Calculated values of the minimum direct gaps for 15 crystals of two elements are collected in the table. The calculations used HSE06@PBE in GPAW 26.7.0. Before these calculations, the structures had been relaxed with another method, PBE. Only the formula is needed for the mean atomic mass, so it does not depend on the calculations.

| crystal | structure | minimum direct gap (eV) | mean atomic mass (u) |
|---|---|---|---|
| BeO | wurtzite | 9.29 | 13 |
| NaF | rock salt | 8.24 | 21 |
| CsF | rock salt | 7.59 | 76 |
| BeS | zinc blende | 6.84 | 21 |
| BiF3 | Pnma | 5.97 | 66 |
| BaH2 | P-62m | 4.40 | 46 |
| GaN | NiAs type | 2.39 | 42 |
| Cs2Se5 | P2_12_12_1 | 1.93 | 94 |
| Si4Ge | C2/m | 1.51 | 37 |
| SnC | P3m1 | 1.41 | 65 |
| Al2Te3 | R3 | 1.31 | 87 |
| Si3Ge | R3 | 1.24 | 39 |
| Si9Sn | Cm | 1.11 | 37 |
| Na3Sb | P6_3/mmc | 0.96 | 48 |
| Si7Sn | P-43m | 0.73 | 39 |

- Looking at the minimum direct gap column, the largest value belongs to BeO (9.29 eV) and the smallest to Si7Sn (0.73 eV).
- Comparing the mean atomic mass with the minimum direct gap does not reveal any clear pattern here.
- Averaged over the 3 crystals that contain fluorine, the minimum direct gap is 7.27 eV, compared with 2.76 eV for the rest.